Films with (001) faces: ionisation energy, band gap and electron affinity

This data set lists the ionisation energy, band gap and electron affinity of 14 films with (001) faces, all calculated with HSE06 in VASP. The calculations use structures that had first been relaxed with PBE.

```
crystal           crystal structure                    film  ionisation energy (eV)  band gap (eV)  electron affinity (eV)
SiO2(001)                  P4_12_12                   5.3 Å                   9.284            5.0                    4.31
BiF3(001)                      Pnma                   7.6 Å                   8.735            5.7                    3.00
BiVO4(001)                   I4_1/a                  11.8 Å                   8.159            3.5                    4.70
LiCl(001)                 rock salt                  15.4 Å                   8.062            7.1                    1.00
RbBH4(001)                    F-43m                  17.4 Å                   7.502            6.7                    0.76
HfO2(001)                  I4_1/amd                  10.6 Å                   6.938            5.1                    1.83
Cs2CdF4(001)                 I4/mmm                  22.3 Å                   6.924            5.9                    1.06
CsI3(001)                      Pnma                  15.7 Å                   6.788            2.8                    3.96
Zr3Ti3Se4O8(001)                  –  8 Å, Se at the surface                   6.730            1.9                    4.80
MgO(001)                  rock salt                  12.7 Å                   6.383            5.0                    1.43
Si(001)                        C2/m        11.1 Å, H-capped                   5.428            1.8                    3.60
NaLuO2(001)                I4_1/amd                   7.5 Å                   5.401            4.1                    1.35
Ge(001)                    P4_32_12        10.7 Å, H-capped                   5.383            1.7                    3.69
PbTe(001)                 rock salt                   9.8 Å                   4.934            1.3                    3.62
```

Of all crystals in the table, LiCl(001) has the largest band gap (7.1 eV) and PbTe(001) the smallest (1.3 eV). Crystals with a larger band gap mostly have a smaller electron affinity, though not in every case. Compare SiO2(001) with Si(001). Although SiO2(001) has the larger band gap (5.0 eV, against 1.8 eV for Si(001)), its electron affinity of 4.31 eV is larger than the 3.60 eV of Si(001).